This section collects band gap and effective electron mass for 7 crystals of two elements. The values are results of PBE+D3(BJ) calculations carried out with GPAW. Before these calculations, all structures were relaxed with PBEsol. The mean atomic mass listed in the table is not a calculated result. It follows directly from the chemical formula.

```
crystal	structure	band gap (eV)	mean atomic mass (u)	electron mass (mₑ)
Al7Te10	R32	1.46	86	0.8
SiO2	C2/c	5.75	20	0.5
BeO	wurtzite	7.56	13	0.5
AlN	zinc blende	3.25	20	0.4
BeTe	zinc blende	3.01	68	0.3
BeTe	wurtzite	2.95	68	0.2
GaN	wurtzite	2.05	42	0.2
```

At the upper end of the band gap column stands BeO with 7.56 eV. At the lower end stands Al7Te10 with 1.46 eV. When the crystals are compared pairwise, the one with the larger band gap mostly has the lower mean atomic mass. Against this trend, BeTe (zinc blende) has a larger band gap than GaN (3.01 eV versus 2.05 eV), and still the mean atomic mass of BeTe (zinc blende) is higher: 68 u against 42 u. If the table is split into the 3 crystals that contain tellurium and the remainder, the mean band gap is 2.47 eV in the first group and 4.65 eV in the second.